The 6 point defects in crystals that contain lithium considered here were each calculated with PBE+D3(BJ), using VASP, and their gap between filled and empty levels and maximum atomic spin moment are collected in the table. The crystal structures used in these calculations had previously been relaxed with PBEsol.

<table>
<tr><th>crystal</th><th>crystal structure</th><th>defect</th><th>gap between filled and empty levels (eV)</th><th>max. spin moment of an atom (μB)</th></tr>
<tr><td>LiH</td><td>R-3m</td><td>H vacancy, −2.4% biaxial strain in the (111) plane, cell of 53 atoms</td><td>0.873</td><td>0.033</td></tr>
<tr><td>Li2IBr</td><td>P3m1</td><td>Br vacancy, cell of 35 atoms</td><td>0.694</td><td>0.037</td></tr>
<tr><td>Li6MgF8</td><td>Fm-3m</td><td>F vacancy (5-fold site), cell of 29 atoms</td><td>0.852</td><td>0.065</td></tr>
<tr><td>LiCSN</td><td>P6_3mc</td><td>25% O</td><td>0.665</td><td>0.299</td></tr>
<tr><td>LiH2BrO</td><td>Cmcm</td><td>Se-doped, cell of 40 atoms</td><td>0.000</td><td>0.457</td></tr>
<tr><td>LiCl</td><td>R-3m</td><td>6.25% S, +1% biaxial strain in the (111) plane</td><td>0.452</td><td>0.464</td></tr>
</table>

With a maximum atomic spin moment of 0.464 μB, LiCl with 6.25% S stands at the top of the set. The H vacancy in LiH stands at the bottom, with 0.033 μB. Crystals with a larger gap between filled and empty levels tend to have a smaller maximum atomic spin moment, although the trend is not without exceptions. One departure from the trend concerns the F vacancy in Li6MgF8 and the Br vacancy in Li2IBr. With 0.852 eV against 0.694 eV, the F vacancy in Li6MgF8 has the larger gap between filled and empty levels, but its maximum atomic spin moment (0.065 μB) is larger than that of the Br vacancy in Li2IBr (0.037 μB).